Calculated defect formation energy, maximum shift of a host atom and outward shift of the neighbours for nitrogen vacancies

Using UPET and the PET-OMat-S method, we computed the defect formation energy, maximum shift of a host atom and outward shift of the neighbours for 9 nitrogen vacancies, and the table gathers them in one place.

```
crystal    crystal structure                                               defect  defect formation energy (eV)  max. shift of a host atom (Å)  mean outward shift of neighbours (Å)
ScCu2N2Cl              P-6m2                          N vacancy, cell of 23 atoms                         -1.29                            1.3                                  0.22
AlIn2N3                 P3m1            N vacancy (site 4 of 6), cell of 35 atoms                          1.58                            0.2                                  0.17
ScIn2N3               Cmc2_1            N vacancy (site 1 of 3), cell of 23 atoms                          1.92                            0.1                                 -0.05
Si4GeSnN8                R3m  N vacancy (next to 3 Si and 1 Sn), cell of 27 atoms                          2.36                            0.5                                  0.01
Al3InN4                   Pm            N vacancy (site 3 of 4), cell of 31 atoms                          3.23                            0.3                                  0.01
AlGa6InN8                 Pm            N vacancy (site 8 of 8), cell of 31 atoms                          3.26                            0.2                                  0.00
ZrHf3N4               P4/mmm  N vacancy (next to 5 Hf and 1 Zr), cell of 31 atoms                          3.37                            0.0                                  0.02
Al7GaN8                   Pm            N vacancy (site 3 of 8), cell of 31 atoms                          4.62                            0.0                                 -0.01
GaAlN2                    Cm            N vacancy (site 4 of 6), cell of 35 atoms                          4.64                            0.0                                  0.02
```

On the whole, the defect formation energy and the maximum shift of a host atom move in opposite directions: where the defect formation energy is higher, the maximum shift of a host atom is usually smaller. Compare the N vacancy in Si4GeSnN8 and the N vacancy in AlIn2N3: the defect formation energy is higher for the N vacancy in Si4GeSnN8 (2.36 eV, against 1.58 eV), while the maximum shift of a host atom is larger (0.5 Å, against 0.2 Å).

Of the crystals in the table, 3 contain gallium. Their mean defect formation energy is 4.17 eV, against 1.86 eV for the others. No crystal here exceeds the N vacancy in GaAlN2 in defect formation energy, which reaches 4.64 eV, and none falls below the N vacancy in ScCu2N2Cl, at -1.29 eV. The defects considered here are neutral, and their energies refer to atoms exchanged with the pure elements.